We computed mean nearest-neighbour distance and Young's modulus with PBEsol in SIESTA 5.4.2 for 9 crystals that contain gallium, and the table gives the results.

```
crystal	structure	mean nearest-neighbour distance (Å)	Young's modulus (GPa)
Ga2CO	P-6m2	2.024	177
Sc2AlGaO6	P-6m2	1.941	239
GaPt3	Cu3Au type	2.755	253
Ga4SiGeSe2	I-4	2.447	81
GaRu	CsCl type	2.600	263
NaGaSe2	I4/mcm	2.642	45
AlGaAg2Te4	I-4	2.666	43
YGaN2	P4/mmm	2.316	262
GaCu2BS4	I-42m	2.076	118
```

Sorting the table by Young's modulus does not bring the mean nearest-neighbour distance into any clear order. The Young's modulus runs from 43 GPa for AlGaAg2Te4 up to 263 GPa for GaRu.